We calculated the lattice parameter c, density and mean nearest-neighbour distance of 8 crystals of space group I4/mcm that contain oxygen with PET-MAD-S 1.6 in UPET 0.3.1 and give the results in the table. Mean atomic masses are given for comparison. They follow from the formula and are not an output of the calculations.

```
crystal  c (Å)  density (g/cm³)  mean nearest-neighbour distance (Å)  mean atomic mass (u)
SrZrO3   8.360            5.428                                2.194                    45
SrHfO3   8.289            7.640                                2.182                    63
SnPbO3   8.274            9.191                                2.175                    75
SrSnO3   8.210            6.372                                2.161                    51
SrTaNO2  8.209            8.061                                2.146                    63
SrTiO3   7.820            5.117                                2.099                    37
CaOsO3   7.652            7.939                                2.050                    56
CaTiO3   7.775            4.041                                2.041                    27
```

In most cases a crystal whose mean nearest-neighbour distance is larger than another's also has a lattice parameter c that is larger. One case against the tendency: CaOsO3 has a mean nearest-neighbour distance of 2.050 Å and CaTiO3 one of 2.041 Å, but the lattice parameter c of CaOsO3 (7.652 Å) is smaller than that of CaTiO3 (7.775 Å). Taking only the 5 crystals that contain strontium, the mean lattice parameter c comes to 8.178 Å, against 7.900 Å for the remaining ones. The lattice parameter c is largest for SrZrO3 (8.360 Å) and smallest for CaOsO3 (7.652 Å).